Calculated volume per atom, band gap and net spin moment per atom of crystals that contain zinc

This table gives calculated values of volume per atom, band gap and net spin moment per atom for 6 crystals that contain zinc. The calculations were done with PBEsol in the unnamed code.

```
crystal,volume per atom (Å³),band gap (eV),net moment per atom (μB)
EuZn2AlPt (Imm2),18.7,0.00,1.37
ZnCuSi2O6 (Cm),9.7,0.00,0.10
MgZnCdCuO4 (Pm),12.6,0.00,0.12
Mn2ZnNi (P4/mmm),12.3,0.00,1.79
PrZn3Si2 (P6/mmm),16.9,0.00,0.38
Eu6ZnIn (P-6m2),30.0,0.00,5.54
```

There is a tendency here: the larger the net spin moment per atom, the larger the volume per atom. It does not hold for every pair. Compare Mn2ZnNi with PrZn3Si2. Although Mn2ZnNi has the larger net spin moment per atom of the two (1.79 μB and 0.38 μB), its volume per atom of 12.3 Å³ is smaller than the 16.9 Å³ of PrZn3Si2. The volume per atom ranges from 9.7 Å³ for ZnCuSi2O6 up to 30.0 Å³ for Eu6ZnIn.